### Crystals that contain tungsten: density and mean nearest-neighbour distance

The table lists the density and mean nearest-neighbour distance of 9 crystals that contain tungsten, calculated with PET-MAD-S 1.6 in UPET. No calculation is needed for the mean atomic mass, which the formula fixes.

| crystal | structure | mean atomic mass (u) | density (g/cm³) | mean nearest-neighbour distance (Å) |
|---|---|---|---|---|
| CsLiWO4 | I-4 | 55.38 | 4.5 | 1.994 |
| Ta2NbWO8 | P-1 | 63.89 | 9.2 | 1.994 |
| Ba2CaWS6 | I4/m | 69.09 | 4.6 | 2.580 |
| NbW2MoSi6Ge2 | Pm | 72.53 | 8.6 | 2.615 |
| WMoSiC | Pmm2 | 79.97 | 10.3 | 2.288 |
| HfWC2 | R-3m | 96.59 | 14.3 | 2.220 |
| Ta2NbWSe8 | P2/m | 105.87 | 7.9 | 2.550 |
| W3Mo | Cmmm | 161.87 | 16.9 | 2.741 |
| TaW | Imma | 182.39 | 17.9 | 2.770 |

As a rule, the mean atomic mass is higher where the mean nearest-neighbour distance is larger, with some exceptions. Ba2CaWS6 has a larger mean nearest-neighbour distance than HfWC2 (2.580 Å against 2.220 Å). Its mean atomic mass, at 69.09 u, is nevertheless lower than the 96.59 u of HfWC2.